## Band gaps for crystals of space group Pm

We calculated the band gaps of 9 crystals of space group Pm with WC, using Quantum ESPRESSO, and the results are listed below. The crystal structures had been relaxed with LDA before these calculations. The mean atomic mass does not come out of the calculations but follows from the chemical formula.

```
crystal      band gap (eV)  mean atomic mass (u)
Mg3Cd5O8              0.26                    48
Zr3HfPb4S12           0.93                    83
Al2Ni4BiSb            0.00                    77
Mg3Cd4HgSe8           0.78                    85
TiNi2PtSi4            0.00                    59
Mg3Zn5O8              1.39                    33
Na2H2SO               3.01                    16
Ni4SiGe3              0.00                    60
ZrHf3Pb4S12           0.95                    92
```

In this table there is no clear relation between band gap and mean atomic mass. Taking only the 3 crystals that contain sulfur, the mean band gap comes to 1.63 eV. The rest of the table gives 0.40 eV.